The values of effective electron mass and band gap below were calculated, not measured. They cover 6 crystals that contain bismuth and were obtained with PBE in FLEUR MaX-R8.1. The geometries used here were relaxed with PBEsol first.

```
crystal,structure,electron mass (mₑ),band gap (eV)
LiBiO2,I4_1/amd,0.17,0.46
CaMg2BiAs,P3m1,0.09,0.61
TlBiI4,Cmmm,0.30,0.84
LiTl2BiCl6,P4/mmm,0.20,1.61
AlBiO3,R-3c,0.44,2.56
Sc3BiO6,R3,1.31,3.09
```

Crystals with a larger effective electron mass mostly have a larger band gap as well. The tendency does not hold for LiBiO2 and CaMg2BiAs. LiBiO2 has a larger effective electron mass (0.17 mₑ vs. 0.09 mₑ). Its band gap is nonetheless smaller (0.46 eV vs. 0.61 eV). For the 3 crystals that contain oxygen, the mean band gap is 2.04 eV. For the rest it is 1.02 eV.